The following table holds 6 sheets that contain selenium. For each of them the ionisation energy, interlayer binding energy and layer spacing were calculated with LDA, and the program used was GPAW 26.7.0.

| crystal | form | ionisation energy (eV) | binding energy of the two layers (J/m²) | layer spacing (Å) |
|---|---|---|---|---|
| GaSe | turned 180°, Se over Se | 5.80 | 0.07 | 8.589 |
| MoSe2 | turned 180°, Se over Se | 5.57 | 0.09 | 7.055 |
| HfSeS | turned 180°, S over S | 5.80 | 0.17 | 5.959 |
| InSe | turned 180°, Se over a hollow | 5.72 | 0.17 | 8.065 |
| WSe2 | turned 180°, Se over W | 5.20 | 0.22 | 6.397 |
| Bi2Te2Se | parallel, Te over Bi | 5.30 | 0.22 | 10.122 |

As a rule of thumb, a higher ionisation energy goes with a lower interlayer binding energy in this table, with some exceptions. HfSeS and MoSe2 go against the tendency. Although the ionisation energy of HfSeS is higher (5.80 eV versus 5.57 eV), its interlayer binding energy is higher than that of MoSe2 (0.17 J/m² versus 0.09 J/m²).